## Table of calculated elastic constant C12, Debye temperature, density and lattice parameter a: crystals of space group Fm-3m that contain oxygen

Listed below are the elastic constant C12, Debye temperature, density and lattice parameter a of 16 crystals of space group Fm-3m that contain oxygen, as calculated with MACE-MPA-0 in MACE 0.3.16.

\begin{tabular}{lrrrr}
\hline
crystal & C12 (GPa) & elastic Debye temperature (K) & density (g/cm³) & a (Å) \\
\hline
NaScTa2O6 & 93.7 & 428.95 & 6.91 & 7.966 \\
LiRePb2O6 & 68.8 & 239.01 & 9.06 & 8.019 \\
BaCaNb2O6 & 91.7 & 489.94 & 5.55 & 8.189 \\
K2NbRuO6 & 80.8 & 587.61 & 4.78 & 7.998 \\
NaNdZr2O6 & 82.7 & 536.83 & 5.18 & 8.301 \\
SrCaSn2O6 & 77.2 & 537.80 & 5.60 & 8.177 \\
Ba2SbPO6 & 106.6 & 386.27 & 6.28 & 8.211 \\
Ba2InOsO6 & 88.2 & 395.99 & 7.71 & 8.349 \\
Ba2CaWO6 & 58.8 & 408.75 & 6.38 & 8.522 \\
Sr2TiSnO6 & 87.2 & 571.11 & 5.59 & 8.041 \\
Sr2HfPbO6 & 79.7 & 429.91 & 7.34 & 8.409 \\
La2ScGaO6 & 109.7 & 375.56 & 6.41 & 7.969 \\
BaGe2PbO6 & 125.5 & 485.05 & 7.90 & 7.898 \\
BaSrNb2O6 & 89.5 & 479.54 & 6.04 & 8.230 \\
Ba2LiReO6 & 64.9 & 323.84 & 6.70 & 8.238 \\
Ba2HfPbO6 & 83.5 & 398.62 & 8.06 & 8.541 \\
\hline
\end{tabular}

Across the table, a higher Debye temperature mostly coincides with a lower density. Counter to the trend, BaGe2PbO6 shows a density of 7.90 g/cm³, which is higher than the 6.28 g/cm³ found for Ba2SbPO6, even though BaGe2PbO6 has the higher Debye temperature (485.05 K against 386.27 K). In the comparison of Ba2HfPbO6 with Ba2LiReO6, a similar deviation is observed. The higher Debye temperature is found for Ba2HfPbO6, with 398.62 K against 323.84 K, while the density of Ba2HfPbO6, 8.06 g/cm³, is higher than the 6.70 g/cm³ calculated for Ba2LiReO6. For the remaining crystals the mean Debye temperature is 424.44 K, whereas for the 3 crystals that contain niobium it is 519.03 K.

Calculations of this kind do not show whether all of these crystals can be made, and some of them exist only on paper.